This table shows the c-axis product of resistivity and mean free path, volume per atom and Fermi velocity of 12 crystals of space group R-3m. None of the values is measured: all were calculated in VASP with PBE.

| crystal | c-axis product of resistivity and mean free path (×10⁻¹⁶ Ω m²) | volume per atom (Å³) | mean Fermi velocity (×10⁵ m/s) |
|---|---|---|---|
| Cu3Rh | 9.0 | 12.68 | 4.12 |
| Co2NiRh | 7.2 | 11.97 | 2.88 |
| Al3Co | 10.4 | 14.38 | 5.20 |
| TiNbAl2 | 11.2 | 17.11 | 2.88 |
| TiAl2Co | 8.3 | 14.56 | 2.40 |
| LiTiS2 | 113.3 | 15.97 | 3.17 |
| Co2RhIr | 4.8 | 12.86 | 3.37 |
| HfTaC2 | 9.6 | 11.81 | 7.38 |
| NaTiS2 | 165.3 | 18.42 | 2.54 |
| TaNbGe2 | 13.0 | 18.19 | 4.49 |
| Zr2CN | 10.8 | 12.62 | 8.00 |
| Al2SbP | 14.6 | 19.89 | 8.60 |

If we compare the c-axis product of resistivity and mean free path with the volume per atom, we see a general tendency for a larger c-axis product of resistivity and mean free path to come with a larger volume per atom. An exception is HfTaC2. Its c-axis product of resistivity and mean free path (9.6 ×10⁻¹⁶ Ω m²) is larger than that of Co2RhIr (4.8 ×10⁻¹⁶ Ω m²), while its volume per atom (11.81 Å³) is smaller than that of Co2RhIr (12.86 Å³). The same kind of exception appears for Zr2CN and TiAl2Co. Although the c-axis product of resistivity and mean free path of Zr2CN (10.8 ×10⁻¹⁶ Ω m²) is larger than that of TiAl2Co (8.3 ×10⁻¹⁶ Ω m²), the volume per atom of Zr2CN (12.62 Å³) is smaller than that of TiAl2Co (14.56 Å³). The mean c-axis product of resistivity and mean free path is 74.5 ×10⁻¹⁶ Ω m² for the 4 crystals that contain titanium, and 9.9 ×10⁻¹⁶ Ω m² for those that do not. Among the crystals in the table, NaTiS2 has the largest c-axis product of resistivity and mean free path (165.3 ×10⁻¹⁶ Ω m²), and Co2RhIr has the smallest c-axis product of resistivity and mean free path (4.8 ×10⁻¹⁶ Ω m²).